The table lists the lattice parameter b and volume per atom of 6 crystals of space group Pmc2_1 that contain bismuth, calculated with MACE-MPA-0 in MACE 0.3.16.

```
crystal,b (Å),volume per atom (Å³)
BiSbTe3,12.06,37.119
Zn2AgBiO4,11.67,14.169
Mg2AgBiO4,11.65,14.049
BiSbSe3,11.63,30.371
BiSbS3,11.18,26.591
AlGaBi2,7.85,33.043
```

The volume per atom varies without a clear pattern when the crystals are ordered by lattice parameter b. Close in lattice parameter b (11.67 Å against 11.63 Å), Zn2AgBiO4 and BiSbSe3 still differ clearly in volume per atom (14.169 Å³ against 30.371 Å³). The series BiSbS3 11.18 Å, BiSbSe3 11.63 Å, BiSbTe3 12.06 Å shows the lattice parameter b increasing with each heavier element of the group.